Basal-plane product of resistivity and mean free path and c-axis Drude plasma energy of crystals of space group P-3m1

Calculated basal-plane product of resistivity and mean free path and c-axis Drude plasma energy for 17 crystals of space group P-3m1. Method r2SCAN, program unnamed. Note on mean atomic mass: derived from the formula only.

| crystal | basal-plane product of resistivity and mean free path (×10⁻¹⁶ Ω m²) | c-axis Drude plasma energy (eV) | mean atomic mass (u) |
|---|---|---|---|
| LiTiS2 | 10.5 | 1.563 | 29.73 |
| ZrTi2C3 | 26.3 | 3.765 | 37.17 |
| TiAl | 8.3 | 2.534 | 37.42 |
| TiAl3Ni2 | 13.9 | 5.109 | 41.03 |
| Al3CoNi2 | 7.9 | 5.689 | 42.88 |
| Zr2TiC3 | 29.2 | 3.527 | 44.39 |
| Al3NiRh2 | 9.3 | 5.365 | 57.58 |
| Zr2TaC3 | 13.5 | 5.192 | 66.57 |
| HfMo2C3 | 8.9 | 4.231 | 67.74 |
| ZrTi | 13.8 | 2.659 | 69.55 |
| Hf2TiN3 | 7.4 | 6.997 | 74.48 |
| Ta2VC3 | 9.0 | 5.365 | 74.81 |
| Ga3Ag2 | 9.8 | 8.315 | 84.98 |
| In3Ag2 | 11.7 | 7.876 | 112.04 |
| In3Ir2 | 8.9 | 4.208 | 145.78 |
| In2AgAu2 | 14.0 | 5.823 | 146.29 |
| In2Au2Sn | 9.0 | 7.618 | 148.46 |

Range of c-axis Drude plasma energy: from 1.563 eV for LiTiS2 to 8.315 eV for Ga3Ag2. Where the c-axis Drude plasma energy is higher, the mean atomic mass is mostly higher too. Counterexample: c-axis Drude plasma energy of Al3CoNi2 is higher than that of In3Ir2 (5.689 eV, 4.208 eV), yet the mean atomic mass of Al3CoNi2 is lower (42.88 u, 145.78 u). TiAl3Ni2 and ZrTi also go against the trend: TiAl3Ni2 has the higher c-axis Drude plasma energy (5.109 eV vs. 2.659 eV), but its mean atomic mass is lower (41.03 u vs. 69.55 u).